Table: minimum optical phonon frequency and elastic constant C44 of crystals of four elements

For 9 crystals of four elements, the minimum optical phonon frequency and elastic constant C44 were calculated with PBEsol in VASP. The results are given below.

```
crystal     structure  min. optical phonon at Γ (cm⁻¹)  C44 (GPa)
ZnCdSn2O6          R3                              109         28
MgHgPb2As4        I-4                               29         24
Al2GaP2N        I-4m2                              103         73
In4SbAsP2       P-42m                               45         34
BaSrIN            R3m                               57         22
CdCoNiGe         P4mm                               98         70
K2TaSbO6        Fm-3m                              140        101
NbAlCuPt        F-43m                              110         73
Nb4Ru2CN        P-3m1                               49         66
```

The elastic constant C44 mostly increases along with the minimum optical phonon frequency, with some exceptions. The tendency does not hold for ZnCdSn2O6 and CdCoNiGe. Although ZnCdSn2O6 has a higher minimum optical phonon frequency (109 cm⁻¹ against 98 cm⁻¹), its elastic constant C44 is lower (28 GPa against 70 GPa).